Calculated density, mean nearest-neighbour distance and formation energy for crystals that contain molybdenum

For each of 9 crystals that contain molybdenum, the density, mean nearest-neighbour distance and formation energy were calculated with optB88-vdW in SIESTA and entered in the table below.

```json
[
  {"crystal": "MoPI (P-6m2)", "density (g/cm³)": 5.6, "mean nearest-neighbour distance (Å)": 2.62, "formation energy (eV/atom)": -0.01},
  {"crystal": "NbMo (CsCl type)", "density (g/cm³)": 9.3, "mean nearest-neighbour distance (Å)": 2.80, "formation energy (eV/atom)": -0.13},
  {"crystal": "TaMo (CsCl type)", "density (g/cm³)": 13.7, "mean nearest-neighbour distance (Å)": 2.80, "formation energy (eV/atom)": -0.20},
  {"crystal": "W3MoSi8 (P2/m)", "density (g/cm³)": 8.6, "mean nearest-neighbour distance (Å)": 2.62, "formation energy (eV/atom)": -0.22},
  {"crystal": "Ti2WMoSi8 (C222)", "density (g/cm³)": 5.8, "mean nearest-neighbour distance (Å)": 2.53, "formation energy (eV/atom)": -0.34},
  {"crystal": "WMoTe2S2 (P3m1)", "density (g/cm³)": 7.4, "mean nearest-neighbour distance (Å)": 2.56, "formation energy (eV/atom)": -0.57},
  {"crystal": "MoSnS4 (P2/m)", "density (g/cm³)": 4.5, "mean nearest-neighbour distance (Å)": 2.47, "formation energy (eV/atom)": -0.74},
  {"crystal": "HfMoO5 (I4mm)", "density (g/cm³)": 4.3, "mean nearest-neighbour distance (Å)": 1.87, "formation energy (eV/atom)": -2.66},
  {"crystal": "Ba2TiMoO6 (Fm-3m)", "density (g/cm³)": 6.5, "mean nearest-neighbour distance (Å)": 2.19, "formation energy (eV/atom)": -3.28}
]
```

On the whole, the formation energy is higher where the mean nearest-neighbour distance is larger. A departure from this is found for TaMo and MoPI. Although the mean nearest-neighbour distance of TaMo is larger (2.80 Å versus 2.62 Å), its formation energy is lower (-0.20 eV/atom versus -0.01 eV/atom). The highest formation energy belongs to MoPI (-0.01 eV/atom) and the lowest to Ba2TiMoO6 (-3.28 eV/atom).